For 8 crystals that contain platinum, the table gives the Debye temperature and formation energy. The values come from calculations with MACE-MPA-0, carried out in MACE 0.3.16.

| crystal | elastic Debye temperature (K) | formation energy (eV/atom) |
|---|---|---|
| FeCo2Ni4Pt (P-4m2) | 453.5 | −0.05 |
| Pt2W3Si4 (C2/m) | 335.3 | −0.18 |
| FeCo3Ni3Pt (P-4m2) | 447.8 | −0.04 |
| Mn5Co3NiPt (P4mm) | 426.6 | −0.12 |
| PtIr3Si2Ge2 (Pm) | 331.8 | −0.53 |
| VPt4Ge (P-6m2) | 188.2 | −0.33 |
| Ni3PtGe4 (Pm) | 310.1 | −0.34 |
| CoPtSi2 (P2_1) | 300.1 | −0.47 |

Among these crystals, FeCo3Ni3Pt reaches the highest formation energy. The crystal with the lowest formation energy is PtIr3Si2Ge2. Where the formation energy is higher, the Debye temperature is usually higher too. One exception is VPt4Ge. Its formation energy of −0.33 eV/atom exceeds the −0.53 eV/atom of PtIr3Si2Ge2, but its Debye temperature (188.2 K) is lower than that of PtIr3Si2Ge2 (331.8 K). Such calculations cannot establish that all of these crystals can be made. Some of them have only been described on paper.